Calculated lattice parameter a and elastic constant C11 for crystals of space group P-3m1 that contain sulfur

The table lists lattice parameter a and elastic constant C11 for 8 crystals of space group P-3m1 that contain sulfur, all calculated with LDA in SIESTA.

```
crystal  a (Å)  C11 (GPa)
ReSeS     3.12        153
HfTiS4    3.45        151
PtSn2S6   3.64        166
Ge3SeS2   3.84        142
In2SeS    3.93         73
Pb3SeS2   4.21        107
BaLi2S2   4.21         73
K2BaS2    4.74         59
```

The highest elastic constant C11 in the table is that of PtSn2S6 (166 GPa), the lowest that of K2BaS2 (59 GPa). On the whole, crystals with a higher elastic constant C11 have a smaller lattice parameter a, though not without exception. The trend fails for Pb3SeS2 and In2SeS. Although the elastic constant C11 of Pb3SeS2 is higher (107 GPa, against 73 GPa), its lattice parameter a is larger, at 4.21 Å against 3.93 Å.